Calculated elastic constant C13 and entropy at 298 K of crystals of two elements

The table covers 7 crystals of two elements. Each row gives elastic constant C13 and entropy at 298 K as calculated with PET-OMAD-S, using UPET.

| crystal | C13 (GPa) | entropy at 298 K (J/(K·mol of atoms)) |
|---|---|---|
| GeO2 (P4_12_12) | 10.7 | 20.2 |
| Ni3S2 (R32) | 81.6 | 24.2 |
| Si2Sn (P3m1) | 36.0 | 28.6 |
| Si5Sn3 (P-4m2) | 48.8 | 29.3 |
| Al3Pt2 (P-3m1) | 94.6 | 29.5 |
| TiCu (P4/nmm) | 98.0 | 29.7 |
| ZrSe (WC type) | 91.7 | 30.4 |

- The entropy at 298 K ranges from 20.2 J/(K·mol of atoms) for GeO2 up to 30.4 J/(K·mol of atoms) for ZrSe.
- The elastic constant C13 and the entropy at 298 K mostly go together. A higher elastic constant C13 usually comes with a higher entropy at 298 K.
- Ni3S2 and Si2Sn go against this: Ni3S2 has the higher elastic constant C13 (81.6 GPa against 36.0 GPa), yet its entropy at 298 K is lower, 24.2 J/(K·mol of atoms) against 28.6 J/(K·mol of atoms).